# Point defects in crystals that contain phosphorus: distance to the site's neighbours and change in volume per atom

Using the unnamed code and r2SCAN, the distance to the site's neighbours and change in volume per atom were calculated for 14 point defects in crystals that contain phosphorus. The results are tabulated below.

| crystal | crystal structure | defect | mean distance to neighbours (Å) | change in volume (%) |
|---|---|---|---|---|
| Zr2As3P | Pm | 25% Hf | 2.814 | -0.5 |
| GaIn3P4 | Amm2 | 25% Se | 2.665 | 6.9 |
| Cd2Si2As3P | C2 | Ag-doped, cell of 32 atoms | 2.566 | -0.6 |
| MgCdPI | P3m1 | S-doped, −1% biaxial strain in the (0001) plane, cell of 36 atoms | 2.546 | 0.4 |
| AlGa5P6 | P3m1 | Cd-doped, cell of 48 atoms | 2.502 | 0.8 |
| MgGeP2 | I-42d | 6.25% Ag | 2.496 | -0.3 |
| LaNi2P2 | I4/mmm | 5.56% S | 2.494 | 2.1 |
| Sr2Cu6P5 | I4/mmm | 20% As | 2.484 | 2.6 |
| MoP | WC type | Cu-doped, cell of 36 atoms | 2.474 | 0.2 |
| AlGa2AsP2 | P3m1 | Si-doped, cell of 24 atoms | 2.405 | -0.1 |
| LiFeP | P4/nmm | Pt-doped, cell of 24 atoms | 2.347 | 2.3 |
| CdSiP2 | I-42d | N-doped, cell of 32 atoms | 2.129 | -3.3 |
| Al5Ga3AsP7 | R3m | B-doped, cell of 48 atoms | 2.080 | -2.0 |
| Ga6PN5 | Cm | C-doped, cell of 24 atoms | 1.959 | 0.2 |

The change in volume per atom is largest for GaIn3P4 with 25% Se and smallest for N-doped CdSiP2, with values of 6.9 % and -3.3 % respectively. Within this table, knowing the distance to the site's neighbours of a crystal gives little indication of its change in volume per atom. Splitting the table by whether the crystals contain cadmium gives mean changes in volume per atom of -1.2 % for those 3 and 1.1 % for the rest.